# Calculated minimum optical phonon frequency and electronic permittivity of crystals with the fluorite structure

Here are 11 crystals with the fluorite structure, each with its minimum optical phonon frequency and electronic permittivity as calculated using LDA in VASP 6.6.1.

| crystal | min. optical phonon at Γ (cm⁻¹) | electronic relative permittivity |
|---|---|---|
| SrF2 | 240.5 | 2.327 |
| SiO2 | 297.7 | 4.244 |
| CdF2 | 245.1 | 2.884 |
| MgF2 | 284.3 | 2.124 |
| PbF2 | 130.1 | 3.462 |
| SnF2 | 47.0 | 3.938 |
| BaCl2 | 144.4 | 3.132 |
| ZrO2 | 267.2 | 5.816 |
| GeF2 | -90.0 | 3.899 |
| CaF2 | 286.3 | 2.362 |
| CeO2 | 295.1 | 7.835 |

There is no obvious pattern linking the minimum optical phonon frequency to the electronic permittivity in this set. Those 3 crystals that contain oxygen come out at 286.7 cm⁻¹ for the mean minimum optical phonon frequency, and the remaining crystals at 161.0 cm⁻¹. For minimum optical phonon frequency, SiO2 sits at the upper end of the table with 297.7 cm⁻¹ and GeF2 at the lower end with -90.0 cm⁻¹.

In the table of phonon frequencies, a negative value stands for an imaginary frequency, which means the structure is not stable in this form.